This entry collects band gap and effective hole mass of 11 crystals that contain cadmium. We calculated everything with r2SCAN, using GPAW 26.7.0. Mean atomic mass comes straight from the formula, not from the calculations.

| crystal | band gap (eV) | mean atomic mass (u) | hole mass (mₑ) |
|---|---|---|---|
| Cd4Hg2Te4SeS (C2) | 0.506 | 123 | 0.152 |
| MgCd2HgTe2S2 (Cm) | 0.516 | 96 | 0.284 |
| MgCdSnO3 (Pmm2) | 0.795 | 51 | 1.291 |
| Cd4TeSeS2 (Cm) | 0.882 | 90 | 0.322 |
| Cd5SeS4 (Cm) | 1.337 | 77 | 0.347 |
| Ga3InCd2S8 (C2) | 1.516 | 58 | 0.622 |
| Zn2CdSe3 (Cmc2_1) | 1.561 | 80 | 0.314 |
| ZnCd3S4 (Pm) | 1.713 | 66 | 0.460 |
| AlCdS2Cl (P2/m) | 1.798 | 48 | 0.853 |
| Mg2BeCd2HgS6 (Pm) | 2.102 | 56 | 0.535 |
| Li2CdSnS4 (Pmn2_1) | 2.472 | 47 | 0.703 |

MgCdSnO3 comes out with the largest effective hole mass, 1.291 mₑ. The smallest effective hole mass belongs to Cd4Hg2Te4SeS, at 0.152 mₑ. There is a general tendency for a higher mean atomic mass to come with a smaller effective hole mass. Not every pair follows it. For MgCdSnO3 the mean atomic mass is 51 u and for Li2CdSnS4 it is 47 u, but the effective hole mass of MgCdSnO3 (1.291 mₑ) is larger than that of Li2CdSnS4 (0.703 mₑ). Among the crystals, 4 contain selenium. Their mean effective hole mass is 0.284 mₑ, against 0.678 mₑ for the remaining ones.

Keep in mind that these calculations say nothing about whether every crystal here can actually be made. Some exist only on paper.